The following values of density and density of states near the Fermi level for 16 crystals of three elements are calculated, not measured. The calculations used PW91 as implemented in VASP 6.6.1. The mean atomic mass column is derived from the formula, not from the calculations.

```
crystal   structure  density (g/cm³)  DOS within 0.2 eV of the Fermi level (states/eV per atom)  mean atomic mass (u)
KTiO3          P4mm              2.9                                                       0.54                 26.99
CsMn2P2      I4/mmm              4.7                                                       0.71                 60.95
NbAl6W         Cmmm              5.8                                                       0.38                 54.83
LaNi2Si2     I4/mmm              6.3                                                       0.76                 62.49
GaAuSe2        P3m1              6.6                                                       0.28                106.16
GaInSb2      P4/mmm              6.8                                                       0.51                107.02
TaAl6W         Cmmm              7.0                                                       0.37                 65.84
Nb2InC     P6_3/mmc              8.1                                                       0.47                 78.16
Al2CuRu3      P-3m1              8.7                                                       1.13                 70.12
Ni2AgRh        P3m1             10.0                                                       1.58                 82.04
Hf3Ti2N5     I4/mmm             10.6                                                       0.40                 70.12
AgRhRu2        P3m1             11.6                                                       1.13                103.23
Be2PtRu      P4/mmm             11.7                                                       0.62                 78.54
FeNiPt         P3m1             13.0                                                       0.92                103.21
LiMgPt4         P-6             14.7                                                       0.49                135.26
TaW4Mo3        Cmmm             15.4                                                       0.47                150.52
```

The density and the density of states near the Fermi level do not appear to be related in any consistent way here.